We calculated the density and volume per atom of 11 crystals that contain fluorine with MACE-MPA-0+D3(BJ) in MACE. The results are collected in the table. The column with the mean atomic mass follows from the formula alone.

\begin{tabular}{lrrrr}
\hline
crystal & structure & density (g/cm³) & volume per atom (Å³) & mean atomic mass (u) \\
\hline
Cs2MnF4 & I4/mmm & 4.580 & 20.549 & 57 \\
Rb2InAgF6 & Fm-3m & 4.550 & 18.526 & 51 \\
CsCaF3 & cubic perovskite & 4.029 & 18.957 & 46 \\
Rb2MnF4 & I4/mmm & 3.850 & 18.601 & 43 \\
YF3 & Immm & 3.893 & 15.559 & 36 \\
GeSnF8 & C2/m & 4.123 & 13.827 & 34 \\
Na4CuPdF8 & P-1 & 3.790 & 12.955 & 30 \\
NaCrF4 & Cmmm & 3.151 & 13.259 & 25 \\
K2NaAlF6 & Fm-3m & 2.962 & 13.576 & 24 \\
KMgF3 & cubic perovskite & 3.099 & 12.904 & 24 \\
NaLiCr2F8 & Immm & 3.221 & 12.282 & 24 \\
\hline
\end{tabular}

In this set, K2NaAlF6 has the lowest density, 2.962 g/cm³, and Cs2MnF4 the highest, 4.580 g/cm³. The mean atomic mass and the density tend to rise together: a higher mean atomic mass usually comes with a higher density. The tendency fails for Rb2MnF4 and GeSnF8. Although Rb2MnF4 has the higher mean atomic mass, 43 u against 34 u, its density of 3.850 g/cm³ is lower than the 4.123 g/cm³ of GeSnF8. The lower density of Rb2MnF4 comes from its volume per atom of 18.601 Å³, compared with 13.827 Å³ for GeSnF8. This outweighs its heavier atoms. A mean density of 3.281 g/cm³ is found for the 4 crystals that contain sodium, against 4.018 g/cm³ for the remaining ones.